Computed minimum direct gap, electron affinity and ionisation energy of sheets that contain lead

VASP 6.6.1 calculations with r2SCAN+D3(BJ) give the minimum direct gap, electron affinity and ionisation energy of the 6 sheets that contain lead listed here.

| crystal | form | minimum direct gap (eV) | electron affinity (eV) | ionisation energy (eV) |
|---|---|---|---|---|
| HgPbTe2 | single layer | 0.7 | 4.684 | 5.4 |
| SnPbI6 | single layer | 1.2 | 5.335 | 6.5 |
| PbF4 | 3 layers | 2.8 | 8.433 | 11.2 |
| PbI2 | turned 180°, I over a deeper I | 2.9 | 3.730 | 6.6 |
| ZrPbBr6 | 2 layers | 3.0 | 4.223 | 7.2 |
| PbO | single layer | 3.3 | 1.850 | 5.0 |

The electron affinity is largest for PbF4, at 8.433 eV, and smallest for PbO, at 1.850 eV. Crystals with a larger electron affinity mostly have a smaller minimum direct gap. PbF4 and HgPbTe2 run against this trend. The electron affinity of PbF4 is larger (8.433 eV against 4.684 eV), but its minimum direct gap is larger (2.8 eV against 0.7 eV).